None of the values in this table are measured. The band gaps of these 8 crystals that contain tellurium come from MS2 calculations carried out in GPAW. The crystal structures were relaxed beforehand with a different method, rev-vdW-DF2. The mean atomic mass follows from the formula of each crystal and was not calculated.

| crystal | structure | band gap (eV) | mean atomic mass (u) |
|---|---|---|---|
| ZrGe2PbTe5 | P3m1 | 0.00 | 120.19 |
| Ga2Ge2Te5 | P-3m1 | 0.00 | 102.52 |
| NbFeTe4 | Pm | 0.00 | 109.86 |
| Cr2TeSe | P4mm | 0.00 | 77.64 |
| GeSnSb4Te8 | P2/m | 0.15 | 121.37 |
| MoTeSe | P3m1 | 0.23 | 100.84 |
| Zn4Te3Se | P4mm | 0.64 | 90.41 |
| WTe2 | P6_3/mmc | 0.81 | 146.35 |

For this set of crystals, mean atomic mass and band gap appear to be unrelated. Averaged over the 3 crystals that contain germanium, the band gap is 0.05 eV, compared with 0.34 eV for the remaining ones.